**Crystals that contain zinc, computed elastic constant C13, elastic constant C44 and shear modulus**

This table holds elastic constant C13, elastic constant C44 and shear modulus for 14 crystals that contain zinc, all calculated in SevenNet 0.13.0 at the SevenNet-l3i5 level.

| crystal | C13 (GPa) | C44 (GPa) | shear modulus (GPa) |
|---|---|---|---|
| Sr3ZnFe2O6 (P4/mmm) | 33.6 | 33 | 49.04 |
| Zn3Co (P4_2/mnm) | 90.6 | 46 | 33.97 |
| Zn2SiGeP4 (I-4) | 57.4 | 42 | 33.15 |
| Mn3Zn2Au (P-3m1) | 69.1 | 29 | 26.47 |
| Zn5Cd3S8 (P3m1) | 42.1 | 17 | 20.73 |
| Zn5Hg2SeS6 (R3m) | 40.6 | 17 | 20.61 |
| Zn5Te2Se2S (R3m) | 33.3 | 17 | 19.00 |
| Zn5HgTe6 (P3m1) | 25.2 | 15 | 17.50 |
| Mg5ZnSe6 (R3) | 30.9 | 16 | 17.50 |
| MgZnSe2 (R3m) | 31.6 | 14 | 16.58 |
| SrZn2Ga2 (P4/nmm) | 41.8 | 15 | 15.63 |
| MgZn2CdTe4 (P3m1) | 24.0 | 13 | 14.83 |
| ZnPd6BBi (P-6) | 129.7 | 47 | 14.60 |
| ZnPbPF (P4/nmm) | 50.3 | 5 | 13.10 |

The table shows a tendency for elastic constant C44 to follow elastic constant C13. Crystals with a higher elastic constant C13 mostly have a higher elastic constant C44. ZnPbPF and Zn5Te2Se2S break the pattern. Elastic constant C13: 50.3 GPa for ZnPbPF, 33.3 GPa for Zn5Te2Se2S. Elastic constant C44: 5 GPa for ZnPbPF, 17 GPa for Zn5Te2Se2S, so the elastic constant C44 of ZnPbPF is lower.